# Comparing distance to the site's neighbours, change in volume per atom, substitution energy and density of states near the Fermi level across tantalum-doped crystals

This table lists the distance to the site's neighbours, change in volume per atom, substitution energy and density of states near the Fermi level of 8 tantalum-doped crystals. The values were calculated with r2SCAN in the unnamed code.

```
crystal,crystal structure,defect,mean distance to neighbours (Å),change in volume (%),substitution energy (eV),DOS within 0.4 eV of the Fermi level (states/eV per atom)
WMo,C2/m,"Ta-doped, cell of 24 atoms",2.76,0.47,-0.54,0.49
Ir,fcc,"Ta-doped, cell of 27 atoms",2.70,0.72,-2.67,0.82
ZrHfC,Pmn2_1,"Ta-doped, cell of 24 atoms",2.20,-1.11,0.17,0.54
Hf2CN,C2/m,"Ta-doped, cell of 32 atoms",2.26,-0.69,1.59,0.22
TiNbB2,Amm2,"Ta-doped, cell of 28 atoms",2.42,0.42,-0.07,0.35
Ti3VAl2C2,P3m1,"Ta-doped, cell of 32 atoms",2.14,0.25,0.32,0.42
Nb4N3,I4/mmm,"Ta-doped, cell of 35 atoms",2.18,-0.06,0.12,0.37
WMo2,CdI2 type,"Ta-doped, cell of 27 atoms",2.76,0.39,-0.54,0.50
```

- In most cases, a higher substitution energy goes with a smaller change in volume per atom.
- Comparing Ta-doped Hf2CN and Ta-doped ZrHfC shows an exception. The substitution energy is higher for Ta-doped Hf2CN (1.59 eV) than for Ta-doped ZrHfC (0.17 eV). The change in volume per atom, however, is larger for Ta-doped Hf2CN (-0.69 %) than for Ta-doped ZrHfC (-1.11 %).
- Among these crystals, the substitution energy is highest for Ta-doped Hf2CN, with 1.59 eV. It is lowest for Ta-doped Ir, with -2.67 eV.
- The 3 crystals that contain carbon have a mean substitution energy of 0.69 eV. The other crystals have a mean substitution energy of -0.74 eV.